Results for crystals of space group Fmm2: bulk modulus and Young's modulus

The table lists bulk modulus and Young's modulus for 13 crystals of space group Fmm2, all calculated with PBEsol in VASP 6.6.1.

| crystal | bulk modulus (GPa) | Young's modulus (GPa) |
|---|---|---|
| Si3Ge2C3 | 156.6 | 281.4 |
| Al2B2P3N | 138.4 | 202.7 |
| Si3Ge | 79.8 | 110.5 |
| MgCu2SiSe2S2 | 74.9 | 71.6 |
| Si3Sn | 69.3 | 91.6 |
| Si2GeSn | 64.5 | 82.7 |
| Si3Pb | 61.0 | 75.2 |
| In2CdSnAs2P2 | 59.9 | 72.2 |
| GaAgHg2Se2S2 | 59.8 | 46.1 |
| Mg2Hg2SeS3 | 56.0 | 43.9 |
| Ga2Ag2TeSe3 | 56.0 | 47.6 |
| Mg2Hg2Se3S | 51.2 | 40.6 |
| Cs2TeBr3Cl3 | 11.0 | 15.8 |

At the top of the range in bulk modulus stood Si3Ge2C3 with 156.6 GPa, and at the bottom Cs2TeBr3Cl3 with 11.0 GPa. A tendency showed between bulk modulus and Young's modulus: the two mostly rose together. The comparison of MgCu2SiSe2S2 with Si2GeSn ran the other way. With 74.9 GPa against 64.5 GPa, MgCu2SiSe2S2 had the higher bulk modulus, yet its Young's modulus of 71.6 GPa was lower than the 82.7 GPa of Si2GeSn. The 3 crystals that contain germanium had a mean bulk modulus of 100.3 GPa, the others one of 63.8 GPa.